The following table contains the effective hole mass and effective electron mass of 10 crystals that contain phosphorus. These values were obtained by calculation with PBE, run in SIESTA 5.4.2. Relaxation of the crystal structures had been carried out beforehand with PBEsol. No calculation was needed for the mean atomic mass, which was derived from the formula of each crystal.

```
crystal           hole mass (mₑ)  mean atomic mass (u)  electron mass (mₑ)
Si2P2S (Cmc2_1)            0.449                    30                0.35
Al6GaP7 (R3m)              0.348                    32                0.33
Al2In3P5 (R3m)             0.253                    55                0.38
Mg2Be4P3N (Cm)             0.380                    19                0.48
Ga4InAs2P3 (R3m)           0.165                    64                0.10
In7AsP6 (Cm)               0.122                    76                0.05
B3P2C6N (P1)               0.379                    15                0.82
Mg3AsP (Cmme)              0.469                    36                0.28
BaCdPF (P4/nmm)            0.466                    75                0.27
Al2InAsP2 (Imm2)           0.264                    51                0.34
```

The table showed a tendency for the effective electron mass to be smaller in crystals where the mean atomic mass was higher. This tendency did not hold for Al2In3P5 and Al6GaP7. Although Al2In3P5 had the higher mean atomic mass (55 u against 32 u), its effective electron mass of 0.38 mₑ was larger than the 0.33 mₑ of Al6GaP7. No crystal in the table exceeded B3P2C6N in effective electron mass (0.82 mₑ), and none fell below In7AsP6 (0.05 mₑ). Averaged over the 4 crystals that contain arsenic, the effective electron mass was 0.19 mₑ, and over the remaining ones 0.44 mₑ.